# Calculated values of band gap, lattice parameter c and mean nearest-neighbour distance for crystals of space group P-4m2 that contain arsenic

The table below lists the band gap, lattice parameter c and mean nearest-neighbour distance of 9 crystals of space group P-4m2 that contain arsenic. All values were calculated with revTPSS in VASP.

| crystal | band gap (eV) | c (Å) | mean nearest-neighbour distance (Å) |
|---|---|---|---|
| B2AsN | 0.000 | 4.2852 | 1.7799 |
| B2SbAs | 0.678 | 5.0352 | 2.1441 |
| Ga2AsP | 1.197 | 5.5740 | 2.3962 |
| Ga2SbAs | 0.000 | 5.8958 | 2.5298 |
| GaInAs2 | 0.000 | 5.9225 | 2.5206 |
| Al2SbAs | 0.771 | 5.9358 | 2.5380 |
| In2AsP | 0.196 | 6.0156 | 2.5914 |
| CdSnAs2 | 0.000 | 6.2001 | 2.6401 |
| In2SbAs | 0.000 | 6.3282 | 2.7136 |

Where the mean nearest-neighbour distance is larger, the lattice parameter c is usually larger too. Ga2SbAs and GaInAs2 form an exception. The mean nearest-neighbour distance of Ga2SbAs (2.5298 Å) is larger than that of GaInAs2 (2.5206 Å). Even so, the lattice parameter c of Ga2SbAs (5.8958 Å) is smaller than that of GaInAs2 (5.9225 Å). Of all crystals in the table, In2SbAs has the largest mean nearest-neighbour distance, at 2.7136 Å. The smallest mean nearest-neighbour distance belongs to B2AsN, at 1.7799 Å.